**Crystals that contain bismuth: net spin moments per atom**

The table below gives the net spin moments per atom of 19 crystals that contain bismuth, calculated with PBEsol in Quantum ESPRESSO. Unlike the other columns, the mean atomic mass is taken from the formula rather than from the calculations.

| crystal | net moment per atom (μB) | mean atomic mass (u) |
|---|---|---|
| MnPtBi (P4_2/mmc) | 1.47 | 153.00 |
| NiReBi (half-Heusler) | 0.93 | 151.29 |
| SrMnPbBi (I4/mmm) | 1.00 | 139.68 |
| FeBiI (Pmn2_1) | 0.58 | 130.58 |
| LaFeBi2O6 (R3) | 0.50 | 70.87 |
| NiSnBi2O6 (R3) | 0.20 | 69.14 |
| TiRuBi2O6 (P4/mmm) | 0.05 | 66.29 |
| AlRuBi2O6 (C2/m) | 0.08 | 64.20 |
| BiFeO3 (P4mm) | 0.97 | 62.56 |
| MnBiO3 (P4mm) | 0.78 | 62.38 |
| MnBiO3 (R3) | 0.20 | 62.38 |
| Sr2RuBiO6 (Fm-3m) | 0.30 | 58.13 |
| TiFe2BiO6 (R3) | 0.01 | 46.45 |
| ScFe2BiO6 (R3) | 0.00 | 46.16 |
| AlFe2BiO6 (R3) | 0.00 | 44.36 |
| Sc2TiBiO6 (R3) | 0.10 | 44.28 |
| Ti2AlBiO6 (R3) | 0.15 | 42.77 |
| VAl2BiO6 (R3) | 0.20 | 40.99 |
| LiCr4BiO8 (I-4m2) | 0.00 | 39.42 |

- Of the crystals in the table, 15 contain oxygen. Their mean net spin moment per atom is 0.24 μB, while that of the others is 0.99 μB.
- Crystals with a larger net spin moment per atom tend, on the whole, to have a higher mean atomic mass as well.
- This does not hold for Sr2RuBiO6 and TiRuBi2O6. The net spin moment per atom of Sr2RuBiO6 is larger, at 0.30 μB against 0.05 μB, but its mean atomic mass is lower, at 58.13 u against 66.29 u.